### Computed electron affinity and band gap across films that contain phosphorus

None of the values below were measured. The electron affinity and band gap of these 11 films that contain phosphorus were calculated with RPBE in GPAW. The structures themselves come from an earlier relaxation with PBE.

| crystal | crystal structure | film | electron affinity (eV) | band gap (eV) |
|---|---|---|---|---|
| Al3AsP2(100) | Pmn2_1 | 5.9 Å | 5.02 | 0.402 |
| Al3Sb2P(100) | I-4m2 | 10.6 Å | 4.31 | 0.452 |
| Ge15P2N18(0001) | – | 8 Å, P at the surface | 4.49 | 0.953 |
| Ga3AsP2(010) | Imm2 | 11.8 Å | 3.98 | 1.103 |
| Al5GaAs4P2(010) | Cm | 12.0 Å | 4.01 | 1.125 |
| Ga2PN(11-20) | P3m1 | 7.1 Å | 4.16 | 1.132 |
| Al2PN(11-20) | R3m | 6.9 Å | 3.79 | 1.430 |
| Ga2AsP(110) | Pmc2_1 | 6.9 Å | 3.53 | 1.477 |
| Al2Ga2AsP3(010) | Cm | 9.8 Å | 3.84 | 1.630 |
| GaCuPCl(11-20) | R3m | 7.7 Å | 3.49 | 1.872 |
| AlIn2AsP2(11-20) | P3m1 | 4.2 Å | 3.28 | 2.064 |

Looking at band gap alone, AlIn2AsP2(11-20) leads with 2.064 eV, and Al3AsP2(100) trails with 0.402 eV. Where the electron affinity is larger, the band gap is mostly smaller. Ga2PN(11-20) and Ga3AsP2(010) go against this tendency. Ga2PN(11-20) has the larger electron affinity (4.16 eV against 3.98 eV), yet its band gap is larger than that of Ga3AsP2(010): 1.132 eV compared with 1.103 eV.